The following table gives the density of states near the Fermi level and work function of 6 films with (001) faces, as calculated in VASP with r2SCAN. The calculations were performed on crystal structures previously relaxed with PBE.

| crystal | crystal structure | film | DOS within 0.2 eV of the Fermi level (states/eV per atom) | work function (eV) |
|---|---|---|---|---|
| TiPd(001) | Pmma | 9.8 Å | 1.06 | 4.01 |
| MoSi(001) | P2_13 | 9.8 Å | 0.68 | 4.12 |
| NbC(001) | rock salt | 11.2 Å | 0.34 | 3.65 |
| VB(001) | Cmcm | 5.9 Å | 0.45 | 3.99 |
| PdBi2(001) | C2/m | 16.8 Å | 0.48 | 4.20 |
| PdSe2(001) | Pa-3 | 12.5 Å | 0.42 | 5.05 |

No consistent pattern links the work function to the density of states near the Fermi level here. TiPd(001) and VB(001) have nearly the same work function (4.01 eV and 3.99 eV), yet their values of density of states near the Fermi level differ clearly: 1.06 states/eV per atom and 0.45 states/eV per atom.